# Crystals of space group P4/nmm: density of states near the Fermi level, formation energy and volume per atom

The table below lists density of states near the Fermi level, formation energy and volume per atom for 9 crystals of space group P4/nmm. All values were calculated at the LDA level with Quantum ESPRESSO 7.5.

```
crystal,DOS within 0.2 eV of the Fermi level (states/eV per atom),formation energy (eV/atom),volume per atom (Å³)
TaNi,0.54,-0.254,13.70
TiCu,0.58,-0.160,13.35
TaPd,0.56,-0.380,15.75
TaRh,0.80,-0.403,15.42
CaZnBeGe2,0.18,-0.384,16.23
NaInSi,0.16,0.044,23.24
NiS,1.01,-0.423,14.98
TaPt,0.48,-0.619,16.09
NaAlSi,0.14,-0.108,19.79
```

Crystals with a higher density of states near the Fermi level tend to have a smaller volume per atom, though not in every case. A counterexample is TaRh against TaNi: its density of states near the Fermi level is higher (0.80 states/eV per atom against 0.54 states/eV per atom), but its volume per atom of 15.42 Å³ is larger than the 13.70 Å³ of TaNi. The same inconsistency appears for NiS relative to TiCu. NiS has the higher density of states near the Fermi level (1.01 states/eV per atom vs. 0.58 states/eV per atom), whereas its volume per atom is larger (14.98 Å³ vs. 13.35 Å³). In this table the density of states near the Fermi level is highest for NiS and lowest for NaAlSi, with values of 1.01 states/eV per atom and 0.14 states/eV per atom. No monotonic change of the density of states near the Fermi level is found in the series TaNi 0.54 states/eV per atom, TaPd 0.56 states/eV per atom, TaPt 0.48 states/eV per atom.